In the following table I have gathered the mean nearest-neighbour distance and density of 8 crystals that contain titanium, which were obtained from PBEsol calculations carried out in VASP 6.6.1. While the other values come from the calculations, the mean atomic mass is fixed by the formula of each crystal.

| crystal | structure | mean nearest-neighbour distance (Å) | density (g/cm³) | mean atomic mass (u) |
|---|---|---|---|---|
| Zr3TiH8 | I4/mmm | 1.9738 | 5.39 | 27.47 |
| TiAl5 | R32 | 2.7508 | 3.16 | 30.46 |
| Ti8C5 | R-3m | 2.0975 | 4.69 | 34.08 |
| Ti6AlInC2 | Pmma | 2.2485 | 5.19 | 45.30 |
| TiV3Cr8 | P-4m2 | 2.4796 | 6.92 | 51.39 |
| TiPdSi2 | Pmmm | 2.6447 | 6.32 | 52.61 |
| TiAlPtRu | P4mm | 2.6253 | 10.81 | 92.75 |
| TiRh2W | P4/mmm | 2.7089 | 12.58 | 109.38 |

Of all the crystals in the table, TiRh2W has the highest density at 12.58 g/cm³, while TiAl5 has the lowest density at 3.16 g/cm³. There is a tendency in the table for a higher density to go together with a higher mean atomic mass, even if not every crystal fits it. One exception can be seen when comparing Zr3TiH8 with Ti8C5. Although Zr3TiH8 has the higher density (5.39 g/cm³ against 4.69 g/cm³), its mean atomic mass of 27.47 u is lower than that of Ti8C5, which is 34.08 u. Density is the mean atomic mass divided by the volume per atom, so heavier atoms can be offset by a larger volume. This is what happens for Ti8C5: its volume per atom is 12.08 Å³, compared with 8.46 Å³ for Zr3TiH8, which makes it the less dense of the two even though its atoms are heavier.